### Calculated formation energy, shear modulus and mean nearest-neighbour distance for crystals of space group Pmmm

Below are the formation energy, shear modulus and mean nearest-neighbour distance of 13 crystals of space group Pmmm. All values were calculated with SevenNet-l3i5 using SevenNet 0.13.0.

| crystal | formation energy (eV/atom) | shear modulus (GPa) | mean nearest-neighbour distance (Å) |
|---|---|---|---|
| Na3InO2 | -0.9060 | 20 | 2.28 |
| Al4CoNi2Cu | -0.5641 | 45 | 2.50 |
| MnFeNiPt | -0.1789 | 55 | 2.60 |
| FeCoAuPd | 0.0640 | 55 | 2.68 |
| Al8CuPtRu6 | -0.7324 | 55 | 2.57 |
| FeNiPdPt | -0.1415 | 60 | 2.66 |
| FeNi2Pt | -0.1027 | 61 | 2.53 |
| MnFeNi2 | -0.0580 | 64 | 2.50 |
| MnCoNiPd | -0.0192 | 65 | 2.60 |
| Fe4CoNiPt2 | -0.2114 | 68 | 2.49 |
| Fe3Ni7PdPt | -0.0783 | 82 | 2.49 |
| CoNiIrMo | -0.0810 | 92 | 2.59 |
| Hf2SiGeO8 | -2.7045 | 117 | 1.91 |

Across these crystals, the mean nearest-neighbour distance does not follow the shear modulus in any obvious direction. At the top end of the shear modulus column is Hf2SiGeO8 (117 GPa), and at the bottom end is Na3InO2 (20 GPa).